Point defects in crystals that contain nitrogen: gap between filled and empty levels and maximum atomic spin moment

The values of gap between filled and empty levels and maximum atomic spin moment in this table are calculated, not measured. They come from rSCAN runs in VASP 6.6.1 for 10 point defects in crystals that contain nitrogen. The crystal structures had been relaxed with PBEsol before these calculations.

| crystal | crystal structure | defect | gap between filled and empty levels (eV) | max. spin moment of an atom (μB) |
|---|---|---|---|---|
| ScAlGa2N4 | Pm | Pb-doped, cell of 32 atoms | 0.220 | 0.21 |
| Si2Ge3SnN8 | Pm | Ga-doped, cell of 28 atoms | 0.000 | 0.24 |
| Si3N4 | Fd-3m | 3.12% C | 0.000 | 0.28 |
| LaN3O6 | R3m | 16.7% C | 1.581 | 0.34 |
| Sr3GaN3 | P6_3/m | Sr vacancy, cell of 27 atoms | 0.000 | 0.34 |
| GaIn2N3 | P3m1 | Ga vacancy (site 1 of 2), cell of 35 atoms | 0.000 | 0.49 |
| CaCN2 | R-3m | C vacancy, −0.5% biaxial strain in the (0001) plane, cell of 31 atoms | 1.408 | 0.54 |
| SiGeSnN4 | Pm | Ge vacancy (site 1 of 2), cell of 27 atoms | 0.121 | 0.65 |
| Ge3N4 | P6_3/m | Ge vacancy, cell of 27 atoms | 0.037 | 0.71 |
| SiGe5N8 | Pm | Ge vacancy (site 1 of 5), cell of 27 atoms | 0.000 | 0.79 |

These data show no clear trend of maximum atomic spin moment with gap between filled and empty levels.